So far, 9 crystals of space group P-4m2 that contain oxygen have been calculated with PBEsol in VASP, and their band gap, formation energy and volume per atom are listed in the table.

```
crystal        band gap (eV)  formation energy (eV/atom)  volume per atom (Å³)
Li4Ti2SiPbO10          1.818                     -2.3890                  11.2
TaBiO4                 1.203                     -2.0745                  12.2
Cs2K3AgTeO2            1.182                     -0.9948                  33.2
MgZn3O4                1.136                     -1.7859                  11.8
MgCd3O4                0.174                     -1.4216                  15.1
ZrNbSn2O8              0.000                     -2.3449                  11.2
Zr2NbSnO8              0.000                     -2.7956                  11.1
ZnHgO2                 0.000                     -0.8374                  14.4
MgHg3O4                0.000                     -0.8345                  16.0
```

Crystals with a higher formation energy mostly have a larger volume per atom as well, though not in every case. The trend does not hold for MgZn3O4 and TaBiO4. Although MgZn3O4 has the higher formation energy (-1.7859 eV/atom against -2.0745 eV/atom), its volume per atom is smaller: 11.8 Å³ against 12.2 Å³. Among these crystals, MgHg3O4 has the highest formation energy (-0.8345 eV/atom) and Zr2NbSnO8 the lowest (-2.7956 eV/atom).